### Comparison of crystals of space group P1 that contain tungsten by lattice parameter a, shear modulus and lattice parameter b

The table lists lattice parameter a, shear modulus and lattice parameter b for 8 crystals of space group P1 that contain tungsten, calculated with PET-OMat-S in UPET.

```
crystal        a (Å)  shear modulus (GPa)  b (Å)
WMo3O12       5.3741                32.42   5.40
ZnCd5W2N8     5.7375                39.26   6.04
MgW2P2O10     5.3744                44.51   5.59
Zn5CdW2N8     5.4396                55.38   5.79
TaNb2W3       5.6229                66.79   5.62
Zr3WO8        5.2106                88.94   5.22
Nb2PtIrW2Mo2  5.0561                95.09   5.07
CrW4MoN6      4.0290               134.00   5.67
```

Across the table, shear moduli and lattice parameters a mostly move in opposite directions. Exceptions exist, among them TaNb2W3 and WMo3O12. The shear modulus of TaNb2W3 is higher (66.79 GPa versus 32.42 GPa), while its lattice parameter a is larger (5.6229 Å versus 5.3741 Å). Averaged over the 3 crystals that contain molybdenum, the lattice parameter a is 4.8197 Å. The others average 5.4770 Å.

Calculations like these leave open whether each crystal can actually be made. Some are purely hypothetical.